### Calculated band gap, volume per atom and density of crystals that contain sulfur

We ran PBE calculations in Quantum ESPRESSO for 6 crystals that contain sulfur. The table gives the resulting band gap, volume per atom and density for each of them.

| crystal | band gap (eV) | volume per atom (Å³) | density (g/cm³) |
|---|---|---|---|
| SnPb3S4 (P4/mmm) | 0.000 | 26.61 | 6.77 |
| MgHg3Se2S2 (P3m1) | 0.000 | 27.90 | 6.31 |
| LaYS2 (P4/mmm) | 0.000 | 23.42 | 5.17 |
| Sn4Se5S3 (Cm) | 0.389 | 26.76 | 5.00 |
| Ba3CaS4 (Pm-3m) | 2.241 | 31.27 | 3.85 |
| Mg2SO (P4/mmm) | 3.050 | 14.13 | 2.84 |

The band gap and the density pull in opposite directions. A larger band gap usually means a lower density.

With PBE, volumes are usually a bit larger than measured, so the densities here are likely a bit low.